Results for sheets that contain carbon: density of states near the Fermi level, mean nearest-neighbour distance and layer spacing

Using VASP 6.6.1 with rev-vdW-DF2, we obtained the density of states near the Fermi level, mean nearest-neighbour distance and layer spacing of 9 sheets that contain carbon, listed in the table below.

\begin{tabular}{lrrrr}
\hline
crystal & form & DOS within 0.2 eV of the Fermi level (states/eV per atom) & mean nearest-neighbour distance (Å) & layer spacing (Å) \\
\hline
Ti2Te2C & 3 layers & 0.8 & 2.379 & 6.5414 \\
Nb2CS2 & 2 layers & 0.3 & 2.337 & 8.5736 \\
LiC12 & 3 layers & 0.1 & 1.502 & 6.9421 \\
Ge2PbC3 & 2 layers & 0.2 & 1.962 & 11.1634 \\
SiPb3C2 & 2 layers & 0.3 & 2.261 & 12.4996 \\
Si2Pb3C3 & 2 layers & 0.2 & 2.050 & 15.4857 \\
GePbTeC & 3 layers & 0.2 & 2.294 & 9.1424 \\
Ge2C3 & 2 layers & 0.1 & 1.806 & 15.5654 \\
Si4Ge2SnC3 & 2 layers & 0.2 & 2.036 & 16.0305 \\
\hline
\end{tabular}

As the density of states near the Fermi level grows, the mean nearest-neighbour distance tends to grow with it, though not in every case. An exception appears between SiPb3C2 (density of states near the Fermi level 0.3 states/eV per atom, mean nearest-neighbour distance 2.261 Å) and GePbTeC (density of states near the Fermi level 0.2 states/eV per atom, mean nearest-neighbour distance 2.294 Å). The density of states near the Fermi level is higher for SiPb3C2, but its mean nearest-neighbour distance is smaller.